Calculated maximum atomic spin moments of crystals of three elements

Calculations with LDA in SIESTA 5.4.2 provided the maximum atomic spin moments of 9 crystals of three elements, which are presented in the following table. Prior to these calculations, all structures were relaxed with PBEsol. The mean atomic mass given in the table is not a calculated quantity. It follows directly from the chemical formula.

```json
[
  {"crystal": "BaMn2Bi2 (I4/mmm)", "max. spin moment of an atom (μB)": 3.668, "mean atomic mass (u)": 133.0},
  {"crystal": "MnPd9Pt2 (P-3m1)", "max. spin moment of an atom (μB)": 3.836, "mean atomic mass (u)": 116.9},
  {"crystal": "CoHg3O4 (Pm)", "max. spin moment of an atom (μB)": 1.625, "mean atomic mass (u)": 90.6},
  {"crystal": "MnAlPd2 (I4/mmm)", "max. spin moment of an atom (μB)": 3.606, "mean atomic mass (u)": 73.7},
  {"crystal": "MnGaFe2 (Heusler)", "max. spin moment of an atom (μB)": 2.168, "mean atomic mass (u)": 59.1},
  {"crystal": "MnAlCo2 (I4/mmm)", "max. spin moment of an atom (μB)": 2.431, "mean atomic mass (u)": 49.9},
  {"crystal": "V6NiSi (Pm-3)", "max. spin moment of an atom (μB)": 0.001, "mean atomic mass (u)": 49.1},
  {"crystal": "V4GaS8 (F-43m)", "max. spin moment of an atom (μB)": 0.000, "mean atomic mass (u)": 40.8},
  {"crystal": "Li6CoSb2 (P-62m)", "max. spin moment of an atom (μB)": 1.200, "mean atomic mass (u)": 38.2}
]
```

The largest maximum atomic spin moment in the table belongs to MnPd9Pt2, with 3.836 μB. At the other end of the range lies V4GaS8, with 0.000 μB. Crystals with a larger maximum atomic spin moment tend to have a higher mean atomic mass as well, although the trend is not without exceptions. An exception is MnAlCo2. Its maximum atomic spin moment (2.431 μB) is larger than that of CoHg3O4 (1.625 μB), yet its mean atomic mass, 49.9 u, is lower than the 90.6 u of CoHg3O4.